## Calculated elastic constant C33, elastic constant C13 and band gap of crystals that contain barium

Here we look at 11 crystals that contain barium. Their elastic constant C33, elastic constant C13 and band gap were calculated with PBEsol, using the unnamed code, and are collected in the table.

| crystal | C33 (GPa) | C13 (GPa) | band gap (eV) |
|---|---|---|---|
| BaTa2Al2Pb3O12 (I4mm) | 283.65 | 114.6 | 1.636 |
| Ba2ScTaO6 (P4/mmm) | 270.45 | 81.4 | 1.118 |
| Ba3ZrPb2O9 (P-3m1) | 223.82 | 89.1 | 1.067 |
| Ba4PbO5 (I4/m) | 141.56 | 50.6 | 2.085 |
| BaSrCu2S2F2 (P4mm) | 103.09 | 54.1 | 1.629 |
| Ba2SrF6 (P-3m1) | 102.37 | 46.5 | 6.721 |
| Ba3In2Cl2O5 (I4/mmm) | 88.59 | 40.7 | 1.653 |
| Ba6SiGeO2 (P4/mmm) | 84.72 | 22.1 | 0.000 |
| Ba3SeS2 (P-3m1) | 67.20 | 32.8 | 1.911 |
| BaHgSe2 (R-3m) | 55.55 | 21.8 | 1.790 |
| Ba2CuO2F (R-3m) | 50.44 | 38.5 | 2.240 |

The elastic constant C13 ranges from 21.8 GPa for BaHgSe2 up to 114.6 GPa for BaTa2Al2Pb3O12. If we order the crystals by elastic constant C13, the elastic constant C33 mostly increases along the list as well. A case that runs against it is Ba2CuO2F, whose elastic constant C13 of 38.5 GPa exceeds the 22.1 GPa of Ba6SiGeO2, while its elastic constant C33 of 50.44 GPa is lower than the value for Ba6SiGeO2, 84.72 GPa. Of the crystals in the table, 3 contain lead. Their mean elastic constant C13 is 84.8 GPa, compared with 42.2 GPa for all the others.

Keep in mind that PBEsol tends to give band gaps smaller than those measured. Keep in mind that these calculations cannot show whether every crystal listed can actually be made, and some are known only on paper.